Computed Fermi velocities of crystals of space group P3m1

For 6 crystals of space group P3m1, the Fermi velocities were calculated with AM05, using Quantum ESPRESSO 7.5, and are given in the following table. The geometries on which these values rest were obtained by relaxation with PBEsol. The mean atomic mass given in the table is not a result of the calculations but follows directly from the chemical formula.

```
crystal   mean atomic mass (u)  mean Fermi velocity (×10⁵ m/s)
TiNbCN                    41.7                            2.49
VFeC                      39.6                            2.23
TiRuCN                    43.7                            2.98
TiVCN                     31.2                            2.06
MnCoTeSe                  80.1                            2.95
ZnCuO2                    40.2                            2.22
```

The highest Fermi velocity in the table belongs to TiRuCN, with 2.98 ×10⁵ m/s, and the lowest to TiVCN, with 2.06 ×10⁵ m/s. Crystals with a higher Fermi velocity tend to have a higher mean atomic mass as well. Of VFeC and ZnCuO2, it is VFeC that has the higher Fermi velocity (2.23 ×10⁵ m/s, against 2.22 ×10⁵ m/s for ZnCuO2). Its mean atomic mass, however, is lower: 39.6 u against 40.2 u. A similar Fermi velocity does not imply a similar mean atomic mass. For TiRuCN and MnCoTeSe the Fermi velocity is 2.98 ×10⁵ m/s and 2.95 ×10⁵ m/s, while the mean atomic mass is 43.7 u and 80.1 u.

Calculations of this kind do not establish whether all of these crystals can be made. Some of them exist only on paper.